## Computed distance to the site's neighbours and change in volume per atom for a set of point defects in crystals that contain oxygen

We report the distance to the site's neighbours and change in volume per atom of 6 point defects in crystals that contain oxygen, calculated at the BLYP level with SIESTA.

```json
[
  {"crystal": "Ir3WO8", "crystal structure": "Immm", "defect": "Bi-doped, cell of 24 atoms", "mean distance to neighbours (Å)": 2.2828, "change in volume (%)": 5.402},
  {"crystal": "LiTaO3", "crystal structure": "R3c", "defect": "12.5% Hf", "mean distance to neighbours (Å)": 2.0977, "change in volume (%)": 1.255},
  {"crystal": "IrRuO4", "crystal structure": "P-42_1m", "defect": "Bi-doped, cell of 24 atoms", "mean distance to neighbours (Å)": 2.2424, "change in volume (%)": 6.151},
  {"crystal": "BaSrO2", "crystal structure": "C2/m", "defect": "25% La, −3.6% biaxial strain in the (11-20) plane", "mean distance to neighbours (Å)": 2.5327, "change in volume (%)": -0.677},
  {"crystal": "HfSiO4", "crystal structure": "I4_1/amd", "defect": "25% V", "mean distance to neighbours (Å)": 2.1611, "change in volume (%)": -2.187},
  {"crystal": "BaZr2PbO6", "crystal structure": "Pmm2", "defect": "8.33% F", "mean distance to neighbours (Å)": 2.3071, "change in volume (%)": 1.618}
]
```

Comparison of the change in volume per atom with the distance to the site's neighbours reveals no consistent trend across these crystals. The largest distance to the site's neighbours in the table belongs to BaSrO2 with 25% La (2.5327 Å), and the smallest to LiTaO3 with 12.5% Hf (2.0977 Å).